Below are 7 nickel vacancies with their outward shift of the neighbours, defect formation energy and maximum shift of a host atom. The values come from calculations with PET-MAD-S 1.6, run in UPET.

| crystal | crystal structure | defect | mean outward shift of neighbours (Å) | defect formation energy (eV) | max. shift of a host atom (Å) |
|---|---|---|---|---|---|
| NiAs2 | Pa-3 | Ni vacancy, cell of 23 atoms | 0.03 | 2.382 | 0.1 |
| AlNi | CsCl type | Ni vacancy, cell of 31 atoms | -0.04 | -0.379 | 0.0 |
| Ni2B | I4/mcm | Ni vacancy, cell of 23 atoms | -0.03 | 0.891 | 0.1 |
| GaNi | CsCl type | Ni vacancy, cell of 31 atoms | -0.07 | -0.522 | 0.1 |
| NiB | Cmcm | Ni vacancy, cell of 23 atoms | -0.01 | 1.252 | 0.1 |
| NiSi | P2_13 | Ni vacancy, cell of 31 atoms | -0.09 | 0.248 | 0.2 |
| CaNi2 | cubic Laves | Ni vacancy, cell of 23 atoms | 0.08 | 1.304 | 0.1 |

The largest value of the outward shift of the neighbours is 0.08 Å, for the Ni vacancy in CaNi2. The smallest is -0.09 Å, for the Ni vacancy in NiSi. The defect formation energy and the outward shift of the neighbours tend to rise together. A higher defect formation energy mostly goes with a larger outward shift of the neighbours. Compare the Ni vacancy in NiAs2 and the Ni vacancy in CaNi2. The Ni vacancy in NiAs2 has a higher defect formation energy, 2.382 eV against 1.304 eV. Yet its outward shift of the neighbours is smaller, 0.03 Å against 0.08 Å. Defect energies here are for neutral defects. Atoms come from or go to the pure elements.